# Comparing crystals that contain titanium by densities

The following table holds results for 12 crystals that contain titanium, namely their densities. These were computed with PBE in VASP 6.6.1. The mean atomic mass follows from the formula of each crystal, so it is known before any calculation is run.

```
crystal,structure,mean atomic mass (u),density (g/cm³)
ScTi2AgO6,I-42m,34.5,5.174
TiAl4Co,R-3m,35.8,3.464
Ti4GeC3,P-43m,37.5,4.036
TiSi,NiAs type,38.0,3.713
TiTaN2,R-3m,64.2,10.429
ZrHf3Ti2N6,Pm,67.2,10.026
Ti2Co3Mo3,Amm2,70.0,8.344
Ti2WMoSe2S2,P3m1,74.7,7.887
Ti3Mo4,C2/m,75.3,7.838
Ti2PdPtSi2,Pmn2_1,75.6,8.393
Ti3Zn4W3,Amm2,95.7,10.284
Hf3Ti,Imm2,145.8,11.401
```

Across most of the table, the crystals with a higher mean atomic mass are also the ones with a higher density. TiTaN2 and Ti3Mo4 are one counterexample. The mean atomic mass of Ti3Mo4 (75.3 u) is higher than that of TiTaN2 (64.2 u), but the density of Ti3Mo4 (7.838 g/cm³) is lower than that of TiTaN2 (10.429 g/cm³). Comparing Ti3Mo4 with TiTaN2, the heavier atoms alone would suggest a higher density for Ti3Mo4. Its atoms, however, take up more room, at 15.961 Å³ per atom compared with 10.223 Å³. As density equals mean atomic mass over volume per atom, this makes Ti3Mo4 the less dense crystal. Another case that does not follow the tendency is TiSi compared with ScTi2AgO6. With 38.0 u, TiSi has the higher mean atomic mass of the two, against 34.5 u for ScTi2AgO6, but its density of 3.713 g/cm³ is lower than the 5.174 g/cm³ found for ScTi2AgO6. Density depends on the mean atomic mass and the volume per atom, and for TiSi the second of these decides the outcome. Each atom occupies 16.982 Å³, compared with 11.059 Å³ in ScTi2AgO6, which makes TiSi the less dense crystal despite its heavier atoms. The highest density in the table belongs to Hf3Ti (11.401 g/cm³), and the lowest to TiAl4Co (3.464 g/cm³).